# Calculated outward shift of the neighbours, density of states near the Fermi level and defect formation energy of point defects in crystals that contain tin

Listed below are the outward shift of the neighbours, density of states near the Fermi level and defect formation energy of 13 point defects in crystals that contain tin. All values were obtained from calculations with r2SCAN+D3(BJ) in VASP 6.6.1.

| crystal | crystal structure | defect | mean outward shift of neighbours (Å) | DOS within 0.4 eV of the Fermi level (states/eV per atom) | defect formation energy (eV) |
|---|---|---|---|---|---|
| TaSnS4 | P-3m1 | Sn-on-S antisite (next to 3 Ta), cell of 24 atoms | 0.270 | 0.30 | 3.0 |
| PtSnSe4 | P-3m1 | Se vacancy (next to 3 Sn), cell of 23 atoms | 0.000 | 0.09 | 1.7 |
| NbSnSe4 | P-3m1 | Se vacancy (next to 3 Sn), cell of 23 atoms | −0.023 | 0.37 | 1.6 |
| Sn2TeSe2S | Pm | Sn vacancy (next to 1 S, 3 Se and 2 Te), cell of 23 atoms | −0.114 | 0.19 | 3.0 |
| CdSn5O6 | Pmm2 | Sn vacancy (site 3 of 3), cell of 23 atoms | 0.188 | 0.14 | 2.6 |
| Pt2SnSe6 | P-3m1 | Sn vacancy, cell of 35 atoms | −0.049 | 0.38 | 4.4 |
| Sn2TeSeS2 | P3m1 | Te vacancy, cell of 23 atoms | −0.008 | 0.24 | 0.7 |
| TiSnTe2Se2 | Pm | Sn-on-Ti antisite, cell of 24 atoms | 0.138 | 0.34 | 2.3 |
| Mo3SnS8 | P-6m2 | Mo vacancy (site 1 of 2), cell of 35 atoms | 0.057 | 0.10 | 6.1 |
| ZrSnSe4 | P2/m | Se-on-Sn antisite, cell of 24 atoms | −0.066 | 0.11 | 1.8 |
| TiSnTe2S2 | P3m1 | Ti vacancy, cell of 23 atoms | 0.028 | 0.29 | 4.4 |
| SnTe2 | CdI2 type | Sn-on-Te antisite, cell of 27 atoms | −0.053 | 0.52 | 0.8 |
| TiSn2Se6 | C2/m | Se vacancy (next to 3 Sn), cell of 26 atoms | 0.260 | 0.27 | 1.2 |

Within this table, the defect formation energy gives no clear indication of the outward shift of the neighbours. Taken together, the 3 crystals that contain titanium give a mean outward shift of the neighbours of 0.142 Å, the remaining ones a mean of 0.020 Å.

Only neutral defects were considered, and the pure elements were taken as the source and sink of the exchanged atoms.